# Point defects in crystals that contain zirconium: gap between filled and empty levels and defect formation energy

The table below gives the gap between filled and empty levels and defect formation energy of 12 point defects in crystals that contain zirconium. All values were obtained from PBEsol calculations carried out in Quantum ESPRESSO.

```
crystal     crystal structure                                               defect  gap between filled and empty levels (eV)  defect formation energy (eV)
ZrHfSi2O8               I-4m2            O vacancy (site 2 of 2), cell of 35 atoms                                     2.599                          5.75
ZrGeO4                   Cmmm                  Zr-on-Ge antisite, cell of 24 atoms                                     2.088                         -5.19
Ba3ZrTi2O9              P-3m1                     O interstitial, cell of 31 atoms                                     1.148                          4.20
ZrHf3O8                 P-4m2                    Zr interstitial, cell of 49 atoms                                     1.077                          3.08
ZrTiPb2O6                Pmm2           O vacancy (next to 2 Zr), cell of 29 atoms                                     0.656                          5.19
ZrHfO4                  I-4m2                         Zr vacancy, cell of 29 atoms                                     0.216                         18.08
BaZr2PbO6                Pmm2            O vacancy (6-fold site), cell of 29 atoms                                     0.161                          6.38
Zr2HfTiO8                Cmmm  O vacancy (next to 1 Ti and 2 Zr), cell of 23 atoms                                     0.051                          6.57
Sr2ZrHfO6                Pmna                         Zr vacancy, cell of 39 atoms                                     0.000                         17.14
ZrS2                        –                   S vacancy, sheet, cell of 35 atoms                                     0.000                          2.85
ZrTi3O8                    Cm            O vacancy (site 2 of 8), cell of 35 atoms                                     0.000                          5.68
Zr3HfO8                  Amm2                    Li interstitial, cell of 25 atoms                                     0.000                          1.62
```

No clear relationship between the defect formation energy and the gap between filled and empty levels is apparent in this table. The O vacancy in ZrHfSi2O8 and the O vacancy in ZrTi3O8 are almost indistinguishable in defect formation energy (5.75 eV against 5.68 eV), yet their gap between filled and empty levels differs substantially, being 2.599 eV for the O vacancy in ZrHfSi2O8 and 0.000 eV for the O vacancy in ZrTi3O8.

Of the crystals in the table, 6 contain hafnium. Their mean defect formation energy is 8.71 eV, whereas the remaining crystals average 3.19 eV. The Zr vacancy in ZrHfO4 shows the highest defect formation energy (18.08 eV) and the Zr-on-Ge antisite in ZrGeO4 the lowest (-5.19 eV).

The energies given are for neutral defects, with the pure elements serving as the source and sink of atoms.